Computed maximum shift of a host atom and outward shift of the neighbours for point defects in crystals that contain bismuth

This table contains maximum shift of a host atom and outward shift of the neighbours of 16 point defects in crystals that contain bismuth, computed at the PBEsol level with GPAW.

| crystal | crystal structure | defect | max. shift of a host atom (Å) | mean outward shift of neighbours (Å) |
|---|---|---|---|---|
| Bi3SbSe6 | – | Se vacancy (site 3 of 6), sheet, cell of 19 atoms | 0.26 | -0.12 |
| Y2NiPdBi2 | R3m | Bi vacancy (4-fold site), cell of 23 atoms | 0.16 | 0.07 |
| Al8BiAs7 | Pmm2 | Al-on-As antisite (site 3 of 5), cell of 32 atoms | 0.10 | 0.09 |
| MnBi2Te4 | – | Bi-on-Te antisite (next to 3 Mn), sheet, cell of 28 atoms | 0.06 | 0.06 |
| Bi3SbTe6 | – | Te vacancy (site 5 of 6), sheet, cell of 19 atoms | 0.20 | -0.08 |
| BiSbTe2S | – | S vacancy (next to 2 Bi and 4 Sb), sheet, cell of 19 atoms | 0.17 | -0.10 |
| MnBiS2Cl | C2/m | Bi-on-Mn antisite (next to 4 Cl and 2 S), cell of 30 atoms | 0.21 | 0.19 |
| Nb6BiSb | Pm-3 | Sb vacancy, cell of 31 atoms | 0.03 | -0.03 |
| GeBi2Te4 | – | Ge-on-Bi antisite (site 1 of 2), sheet, cell of 28 atoms | 0.25 | -0.14 |
| TlBiSe2 | R-3m | Tl vacancy, +1.2% biaxial strain in the (0001) plane, cell of 27 atoms | 0.06 | 0.02 |
| Bi2BrClO2 | – | Br vacancy, sheet, cell of 23 atoms | 0.05 | 0.00 |
| Bi2Sb2Te3Se3 | – | Se-on-Sb antisite (3-fold site), sheet, cell of 20 atoms | 0.80 | 0.13 |
| SrBi2Te4 | – | Te vacancy (6-fold site), sheet, cell of 27 atoms | 0.34 | -0.11 |
| B12BiSb2As3P6 | Pm | B vacancy (site 7 of 9), cell of 23 atoms | 0.24 | -0.04 |
| SnBiSbS4 | – | Sb vacancy, sheet, cell of 27 atoms | 0.34 | 0.17 |
| LuNiBi | half-Heusler | Lu-on-Ni antisite, cell of 24 atoms | 0.34 | 0.20 |

No consistent tendency links the outward shift of the neighbours to the maximum shift of a host atom among the listed crystals. A mean maximum shift of a host atom of 0.37 Å is found for the 3 crystals that contain selenium. For the others, the mean is 0.19 Å.